# Density, volume per atom and formation energy for a set of crystals that contain silicon

Here 9 crystals that contain silicon are compared by their density, volume per atom and formation energy, each value calculated with r2SCAN as implemented in the unnamed plane-wave code. Not all of the crystals here need be makeable, and calculations of this kind cannot settle that. Some exist only on paper.

| crystal | density (g/cm³) | volume per atom (Å³) | formation energy (eV/atom) |
|---|---|---|---|
| ZrTiSi2 (P2_1/m) | 4.976 | 16.29 | -0.859 |
| Ta5Si3 (P6_3/mcm) | 12.900 | 15.91 | -0.542 |
| TiSi2 (Fddd) | 4.123 | 13.97 | -0.529 |
| LiCoIrSi (R-3m) | 10.751 | 11.05 | -0.513 |
| Ta2SiC (Pmmn) | 11.891 | 14.03 | -0.343 |
| NbWSi3Ge (P4mm) | 8.350 | 14.37 | -0.294 |
| Ni4Si3Ge (P2_1) | 7.052 | 11.53 | -0.278 |
| WMoSiGe3 (Amm2) | 9.949 | 14.63 | -0.069 |
| HfWSiC (Pmmm) | 11.626 | 14.37 | 0.374 |

No clear connection between volume per atom and formation energy can be read from these values. Among the crystals, 3 contain tungsten. Their mean formation energy is 0.004 eV/atom, while that of the others is -0.511 eV/atom.